**Results for strontium-doped crystals: distance to the site's neighbours and density of states near the Fermi level**

Each of the 11 strontium-doped crystals in the table was calculated with r2SCAN in the unnamed plane-wave code, and the table gives the resulting distance to the site's neighbours and density of states near the Fermi level.

```
crystal    crystal structure                                                              defect  mean distance to neighbours (Å)  DOS within 0.4 eV of the Fermi level (states/eV per atom)
LaNiO3                  R-3c                                          Sr-doped, cell of 40 atoms                            2.675                                                        0.1
Ba2ZrRuO6             P4/mmm                                          Sr-doped, cell of 40 atoms                            2.870                                                        0.2
BaNb4O6               P4/mmm                                          Sr-doped, cell of 44 atoms                            2.883                                                        0.2
LaZnSbS               P4/nmm                                          Sr-doped, cell of 32 atoms                            2.887                                                        0.2
LaZn               CsCl type                                          Sr-doped, cell of 32 atoms                            3.306                                                        0.9
LaPd2Ge2              I4/mmm                                          Sr-doped, cell of 25 atoms                            3.361                                                        0.5
YMgAg                  P-62m                                          Sr-doped, cell of 27 atoms                            3.367                                                        0.8
Ac2ZnPb              Heusler                                          Sr-doped, cell of 32 atoms                            3.523                                                        0.8
LaHg2                 P6/mmm  Sr-doped, −3% biaxial strain in the (0001) plane, cell of 36 atoms                            3.530                                                        0.7
Ba5Ga5Sn               P-6m2                                          Sr-doped, cell of 33 atoms                            3.546                                                        0.4
AcBa3               P6_3/mmc                                          Sr-doped, cell of 24 atoms                            4.321                                                        1.7
```

Crystals with a higher density of states near the Fermi level tend to have a larger distance to the site's neighbours as well, though not in every case. The tendency does not hold for Sr-doped LaZn and Sr-doped Ba5Ga5Sn. Although the density of states near the Fermi level of Sr-doped LaZn is higher (0.9 states/eV per atom compared with 0.4 states/eV per atom), its distance to the site's neighbours of 3.306 Å is smaller than the 3.546 Å of Sr-doped Ba5Ga5Sn.